Computed mean nearest-neighbour distance, Grüneisen parameter, Debye temperature and heat capacity at 300 K across crystals of two elements

The table below lists the calculated mean nearest-neighbour distance, Grüneisen parameter, Debye temperature and heat capacity at 300 K of 11 crystals of two elements. All values were obtained with PET-OMAD-S in UPET 0.3.1.

```
crystal    structure  mean nearest-neighbour distance (Å)  Grüneisen parameter at 300 K  elastic Debye temperature (K)  isobaric heat capacity at 300 K (J/(K·mol of atoms))
CdS      zinc blende                                 2.52                           0.4                            213                                                  23.2
Al2Mo         P4/mmm                                 2.64                           0.7                            436                                                  22.2
SnC         wurtzite                                 2.18                           0.8                            441                                                  18.6
Al2S3           R-3c                                 2.38                           1.2                            550                                                  21.6
Al2Ru           Fddd                                 2.57                           1.6                            541                                                  21.8
WMo3          P4/mmm                                 2.71                           1.7                            377                                                  23.5
VSe          WC type                                 2.48                           1.8                            482                                                  23.0
TaW        CsCl type                                 2.78                           2.0                            237                                                  24.3
VIr3      Cu3Au type                                 2.68                           2.4                            461                                                  24.0
LaPb3     Cu3Au type                                 3.47                           2.4                             99                                                  26.1
CdAu            Pmma                                 2.90                           3.0                            167                                                  25.9
```

When the crystals are compared pairwise, the one with the higher heat capacity at 300 K mostly has the lower Debye temperature. An exception is found in Al2Ru and SnC. The heat capacity at 300 K is 21.8 J/(K·mol of atoms) for Al2Ru and 18.6 J/(K·mol of atoms) for SnC, so Al2Ru has the higher heat capacity at 300 K, while its Debye temperature, 541 K, is higher than that of SnC, 441 K. A further exception appears for VIr3 and CdS. Here VIr3 has a higher heat capacity at 300 K, 24.0 J/(K·mol of atoms) compared with 23.2 J/(K·mol of atoms), but a Debye temperature that is higher, 461 K compared with 213 K. Averaged over the 3 crystals that contain aluminium, the Debye temperature is 509 K. For the remaining crystals the average is 310 K. Among these crystals, Al2S3 has the highest Debye temperature (550 K), while LaPb3 has the lowest (99 K).